# Change in volume per atom, distance to the site's neighbours and substitution energy calculated for cadmium-doped crystals

The change in volume per atom, distance to the site's neighbours and substitution energy shown here were obtained from PET-OMAD-S calculations in UPET 0.3.1 for 9 cadmium-doped crystals.

| crystal | crystal structure | defect | change in volume (%) | mean distance to neighbours (Å) | substitution energy (eV) |
|---|---|---|---|---|---|
| La2Mg17 | P6_3/mmc | Cd-doped, cell of 38 atoms | −0.580 | 3.20 | −0.426 |
| CaSc2O4 | Cmcm | Cd-doped, cell of 42 atoms | −0.083 | 2.38 | 4.342 |
| In3Bi3S8 | R-3m | Cd-doped, cell of 28 atoms | 2.554 | 2.73 | −0.189 |
| GaInAsP | P-4m2 | Cd-doped, +1.5% biaxial strain in the (001) plane, cell of 32 atoms | 0.694 | 2.56 | 0.864 |
| Nb3In | Pm-3n | Cd-doped, cell of 32 atoms | −0.204 | 2.93 | 0.663 |
| In4AsP3 | R3m | Cd-doped, cell of 32 atoms | −0.151 | 2.54 | 0.687 |
| Ta2Ga3 | P4/m | Cd-doped, cell of 30 atoms | 0.809 | 2.87 | 0.713 |
| InP | zinc blende | Cd-doped, cell of 32 atoms | −0.166 | 2.53 | 0.701 |
| Li2CuP | P6_3/mmc | Cd-doped, cell of 32 atoms | 1.929 | 2.72 | 1.561 |

I found that a higher substitution energy usually went together with a smaller distance to the site's neighbours. An exception to this was Cd-doped Li2CuP: its substitution energy (1.561 eV) was higher than that of Cd-doped InP (0.701 eV), but its distance to the site's neighbours (2.72 Å) was larger than that of Cd-doped InP (2.53 Å). Only neutral defects were considered, with energies given relative to exchanging atoms with the pure elements.